## Maximum gap near the Fermi level and change in volume per atom of point defects in crystals that contain silicon

For 12 point defects in crystals that contain silicon, the table reports the maximum gap near the Fermi level and change in volume per atom. These are calculated values: VASP was used with PBEsol throughout.

```
crystal    crystal structure                      defect  max. gap near the Fermi level (eV)  change in volume (%)
KAlSiO4                 P6_3                     12.5% N                                 3.5                 2.258
SiC                   P6_3mc                     4.17% N                                 1.2                -0.466
Ge2SiN4                I-42d  Sb-doped, cell of 28 atoms                                 1.4                 3.337
TiSiO4                  P321  Ag-doped, cell of 36 atoms                                 2.9                 2.721
Si4SnC5                  I-4   B-doped, cell of 40 atoms                                 1.3                 1.151
Si3N4                 P6_3/m                    16.7% Ga                                 4.0                 4.483
Si3Ge3N8                P31c  Al-doped, cell of 28 atoms                                 3.7                 0.330
Zr3SiO8                 Cmmm  Bi-doped, cell of 24 atoms                                 1.8                 2.276
SiGeSn2O8               Cmmm  In-doped, cell of 24 atoms                                 1.5                 1.465
Si2GeSnO8                 Pm                     6.25% F                                 1.8                 4.012
SiGe4SnN8                 Pm                     6.25% S                                 1.5                 4.533
Si3SnO8                 Cmmm  Sb-doped, cell of 24 atoms                                 1.4                 9.270
```

Comparing the change in volume per atom with the maximum gap near the Fermi level across the table, no clear pattern appears. Of all crystals in the table, Sb-doped Si3SnO8 has the largest change in volume per atom (9.270 %) and SiC with 4.17% N the smallest (-0.466 %). With a change in volume per atom of 4.483 % for Si3N4 with 16.7% Ga and 4.533 % for SiGe4SnN8 with 6.25% S, the two are close in this respect. Their maximum gap near the Fermi level, however, differs clearly, at 4.0 eV against 1.5 eV.